**Calculated density and lattice parameter a of crystals of space group Pc**

Below are 9 crystals of space group Pc with their density and lattice parameter a, as calculated using UPET with PET-OMat-S+D3(BJ).

| crystal | density (g/cm³) | a (Å) |
|---|---|---|
| TaNbP2 | 8.969 | 4.6951 |
| Nb2AsP | 7.370 | 4.7881 |
| AlGaIn2N4 | 6.048 | 5.7405 |
| MgZn3O4 | 4.891 | 6.1627 |
| YInTe2Cl2 | 4.419 | 7.3354 |
| Mg2SiSnN4 | 4.278 | 5.4753 |
| NaLiNb2Br12 | 4.225 | 6.5546 |
| GeSeS | 4.136 | 6.2287 |
| Zn2SiGeP4 | 3.841 | 6.2292 |

Lattice parameter a and density tend to move in opposite directions here, with some exceptions. One exception: YInTe2Cl2 has the larger lattice parameter a (7.3354 Å against 6.2287 Å for GeSeS), yet its density (4.419 g/cm³) is higher than that of GeSeS (4.136 g/cm³). Of all entries, TaNbP2 has the highest density at 8.969 g/cm³, while Zn2SiGeP4 has the lowest at 3.841 g/cm³. Averaged over the 3 crystals that contain niobium, the density is 6.855 g/cm³, against 4.602 g/cm³ for the rest. Whether every crystal listed here can actually be made is not something these calculations establish. Some of them exist only on paper.